## Calculated minimum optical phonon frequency, density and Young's modulus of crystals that contain arsenic

This table summarises the minimum optical phonon frequency, density and Young's modulus of 10 crystals that contain arsenic. The values are not measured but were calculated with GFN1-xTB in tblite.

| crystal | structure | min. optical phonon at Γ (cm⁻¹) | density (g/cm³) | Young's modulus (GPa) |
|---|---|---|---|---|
| AlGa4InAs6 | Cm | 27 | 5.06 | 70 |
| Ga2In3As2P3 | Imm2 | 35 | 4.87 | 72 |
| Al4As3P | Pm | 47 | 3.51 | 80 |
| Ga5As4P | I-4m2 | 52 | 4.76 | 77 |
| Al2InAsP4 | P3m1 | 56 | 3.41 | 52 |
| Al6AsP5 | R3 | 84 | 2.53 | 92 |
| B3AsN2 | C2/m | 129 | 3.92 | 195 |
| B6As5N | P31m | 149 | 5.37 | 354 |
| B3AsP2 | Imm2 | 201 | 3.80 | 311 |
| B2AsP | P-4m2 | 219 | 4.22 | 308 |

B6As5N stands at the upper end of the range, with a Young's modulus of 354 GPa, and Al2InAsP4 at the lower end, with 52 GPa. In general, the Young's modulus increases with the minimum optical phonon frequency, although the correspondence is not strict.

Al2InAsP4 departs from this trend. Its minimum optical phonon frequency is higher than that of Ga2In3As2P3 (56 cm⁻¹ against 35 cm⁻¹), yet its Young's modulus is lower (52 GPa against 72 GPa). Separating out the 4 crystals that contain boron gives a mean Young's modulus of 292 GPa for this group and 74 GPa for the others.